For 10 silicon vacancies in crystals that contain oxygen, the table gives gap between filled and empty levels, maximum shift of a host atom and outward shift of the neighbours as calculated with PBEsol in Quantum ESPRESSO.

```
crystal    crystal structure                                      defect  gap between filled and empty levels (eV)  max. shift of a host atom (Å)  mean outward shift of neighbours (Å)
SiO2                     I-4                Si vacancy, cell of 35 atoms                                       3.7                           1.00                                  -0.3
TiSi2O6                 C222                Si vacancy, cell of 35 atoms                                       2.6                           1.20                                  -0.3
SiGeO4                    Pc                Si vacancy, cell of 23 atoms                                       1.2                           0.73                                  -0.3
Si3GeO8                   C2  Si vacancy (site 2 of 2), cell of 23 atoms                                       1.1                           0.94                                  -0.2
ZrSi3O8                   P3  Si vacancy (site 3 of 3), cell of 35 atoms                                       0.1                           1.49                                   0.0
Si2CO6                    C2                Si vacancy, cell of 35 atoms                                       0.1                           0.35                                  -0.1
SnSiO4               P-42_1m                Si vacancy, cell of 23 atoms                                       0.0                           0.41                                   0.1
ZrHfSi2O8              I-4m2  Si vacancy (site 1 of 2), cell of 35 atoms                                       0.0                           0.08                                   0.0
HfSiO4                  Cmmm                Si vacancy, cell of 23 atoms                                       0.0                           0.65                                   0.3
TiSiO4                 F-43m                Si vacancy, cell of 23 atoms                                       0.0                           0.05                                  -0.1
```

Crystals with a larger outward shift of the neighbours mostly have a smaller gap between filled and empty levels, though not without exceptions. The Si vacancy in ZrSi3O8 runs against this: its outward shift of the neighbours is larger than that of the Si vacancy in TiSiO4 (0.0 Å against -0.1 Å), yet its gap between filled and empty levels, 0.1 eV, is larger than the 0.0 eV of the Si vacancy in TiSiO4.